This table holds calculated density of states near the Fermi level, net spin moment per atom and degree of spin polarisation near the Fermi level of 14 crystals that contain iron. Method: WC, program: GPAW 26.7.0. The crystal structures were relaxed beforehand with r2SCAN.

| crystal | DOS within 0.2 eV of the Fermi level (states/eV per atom) | net moment per atom (μB) | degree of spin polarisation (%) |
|---|---|---|---|
| MnFeCo2Ni4 (Pmm2) | 1.00 | 1.40 | 16 |
| Fe2O3 (R-3c) | 1.26 | 1.43 | 20 |
| CaFeSbF (P4/nmm) | 0.31 | 0.62 | 28 |
| FeHO2 (Cmcm) | 0.76 | 1.05 | 34 |
| Mg2FeBr6 (Fm-3m) | 0.70 | 0.45 | 34 |
| La2AlFeO6 (P4/mmm) | 0.33 | 0.40 | 38 |
| SrLuFe2O5 (P4/mmm) | 0.44 | 0.79 | 40 |
| SrYFe2O5 (P4/mmm) | 0.43 | 0.80 | 41 |
| NbFePb2O6 (P4/mmm) | 0.30 | 0.39 | 43 |
| Ba2NbFeO6 (P4/mmm) | 0.26 | 0.41 | 45 |
| BiFeO3 (R3c) | 0.68 | 0.89 | 50 |
| Fe3Pd3Pt2 (P-4m2) | 0.91 | 1.35 | 52 |
| Fe3Ni3Pt2 (P-4m2) | 0.97 | 1.41 | 59 |
| FeCu3Se2S2 (Cmm2) | 0.37 | 0.38 | 95 |

The largest net spin moment per atom belongs to Fe2O3 (1.43 μB), the smallest to FeCu3Se2S2 (0.38 μB). Crystals with a higher density of states near the Fermi level mostly have a larger net spin moment per atom as well.

Compare Mg2FeBr6 and SrYFe2O5: the density of states near the Fermi level is higher for Mg2FeBr6 (0.70 states/eV per atom, against 0.43 states/eV per atom), but the net spin moment per atom is smaller (0.45 μB, against 0.80 μB). A further exception: FeCu3Se2S2 has a higher density of states near the Fermi level than Ba2NbFeO6, 0.37 states/eV per atom against 0.26 states/eV per atom, but its net spin moment per atom is smaller, 0.38 μB against 0.41 μB.